# Calculated density and volume per atom for crystals that contain phosphorus

For each of 13 crystals that contain phosphorus, the following table gives the density and volume per atom as calculated with LDA in ABINIT 10.8.3.

| crystal | density (g/cm³) | volume per atom (Å³) |
|---|---|---|
| GaPt5P (P4/mmm) | 17.52 | 14.6 |
| InPt5P (P4/mmm) | 17.49 | 15.2 |
| Mo3P2C (R32) | 7.92 | 12.6 |
| Zr2PC (R-3m) | 6.25 | 15.0 |
| BaZn2P2 (I4/mmm) | 5.53 | 19.8 |
| Ga2InAs2P (P3m1) | 5.27 | 22.9 |
| KCdP (P4/nmm) | 4.24 | 23.8 |
| GaPO4 (P3_121) | 3.73 | 12.2 |
| BPO4 (P3_121) | 3.15 | 9.3 |
| Al2AsP (P-4m2) | 3.15 | 21.1 |
| Al3AsP2 (P3m1) | 2.91 | 20.7 |
| AlPO4 (P3_121) | 2.72 | 12.4 |
| AlP (zinc blende) | 2.41 | 20.0 |

No clear relation between the density and the volume per atom is apparent in this table. Since density is the mean atomic mass divided by the volume per atom, it can be read off directly from these two quantities. For masses in u and volumes in Å³, the quotient times 1.6605 is the density in g/cm³. Along the series BPO4 9.3 Å³, AlPO4 12.4 Å³, GaPO4 12.2 Å³, where one element moves down its group, the volume per atom does not change in one direction throughout.